Net spin moment per atom outside the frozen 4f shells and volume per atom for a set of crystals that contain manganese

Using VASP 6.6.1 with PBE, we obtained the net spin moment per atom outside the frozen 4f shells and volume per atom of 9 crystals that contain manganese, listed below. Mean atomic masses are taken from the chemical formulas rather than from the calculations.

| crystal | mean atomic mass (u) | net moment per atom, without frozen 4f (μB) | volume per atom (Å³) |
|---|---|---|---|
| TbMn2OsB4 (Cmcm) | 63 | 0.000 | 10.42 |
| Dy2Mn17C3 (R-3m) | 59 | 0.196 | 12.00 |
| Nd5Mn2B2C5 (Cmmm) | 65 | 0.000 | 15.94 |
| La5Ho2Mn4C9 (C2/m) | 68 | 0.001 | 16.59 |
| Tm2V3Mn2Ga12 (R-3m) | 76 | 0.048 | 16.72 |
| Pr3Mn9Ga2Ge3 (Pm) | 75 | 0.138 | 17.46 |
| Dy4MnAl12 (Im-3m) | 61 | 0.119 | 18.88 |
| Dy2MgMn2 (P4/mbm) | 92 | 1.025 | 22.26 |
| Tm5Mn2In4 (Pbam) | 129 | 0.487 | 23.64 |

On average, the net spin moment per atom outside the frozen 4f shells is 0.447 μB for the 3 crystals that contain dysprosium and 0.112 μB for the others. Crystals with a larger volume per atom tend to have a larger net spin moment per atom outside the frozen 4f shells as well. For Tm2V3Mn2Ga12 and Dy2Mn17C3 the pattern is reversed: Tm2V3Mn2Ga12 leads in volume per atom (16.72 Å³ against 12.00 Å³), yet its net spin moment per atom outside the frozen 4f shells is smaller (0.048 μB against 0.196 μB).